For 15 crystals that contain tantalum, the minimum direct gap, effective electron mass and effective hole mass were calculated with LDA using SIESTA 5.4.2. The results are given in the table. The calculations used crystal structures that had been relaxed with PBEsol. Mean atomic masses were computed from the formula of each crystal and are not results of the calculations.

| crystal | structure | minimum direct gap (eV) | mean atomic mass (u) | electron mass (mₑ) | hole mass (mₑ) |
|---|---|---|---|---|---|
| KLiTaNbSe6 | R3 | 0.545 | 79.4 | 0.4 | 0.70 |
| KLiTaNbS6 | R3 | 0.632 | 51.2 | 0.5 | 1.04 |
| TaPb2AsO6 | Amm2 | 1.453 | 76.6 | 0.4 | 0.34 |
| TaNbAg2O6 | R3 | 1.662 | 58.6 | 0.6 | 1.75 |
| TaAgO3 | R-3c | 1.762 | 67.4 | 0.4 | 1.71 |
| TaPb2PO6 | Amm2 | 1.772 | 72.2 | 0.4 | 0.79 |
| TaPb2BiO6 | Amm2 | 1.826 | 90.0 | 0.5 | 0.58 |
| TaAgO3 | cubic perovskite | 2.059 | 67.4 | 0.3 | 1.59 |
| ScTaSn2O6 | Pmm2 | 2.156 | 55.9 | 0.3 | 0.53 |
| Li2TaNbO6 | R-3 | 2.897 | 38.4 | 0.6 | 1.65 |
| ScTaGe2O6 | Pmm2 | 2.905 | 46.7 | 0.6 | 0.77 |
| Y2TaNbO8 | Pnc2 | 2.977 | 48.3 | 1.1 | 2.75 |
| YTaO4 | P2_1 | 3.171 | 55.6 | 1.4 | 1.81 |
| MgTa2O6 | P-42_1m | 3.206 | 53.6 | 1.2 | 2.00 |
| TaAlO4 | Pbcn | 3.220 | 45.3 | 0.8 | 1.42 |

In general, the effective electron mass is larger where the effective hole mass is larger. An exception is TaAgO3 (cubic perovskite): its effective hole mass is larger than that of TaPb2BiO6 (1.59 mₑ against 0.58 mₑ), yet its effective electron mass is smaller (0.3 mₑ against 0.5 mₑ). The same deviation occurs for TaAgO3 (R-3c) relative to ScTaGe2O6. The larger effective hole mass belongs to TaAgO3 (R-3c) (1.71 mₑ vs. 0.77 mₑ), but its effective electron mass is smaller (0.4 mₑ vs. 0.6 mₑ). A mean effective hole mass of 0.57 mₑ is found for the 3 crystals that contain lead, and one of 1.48 mₑ for the rest.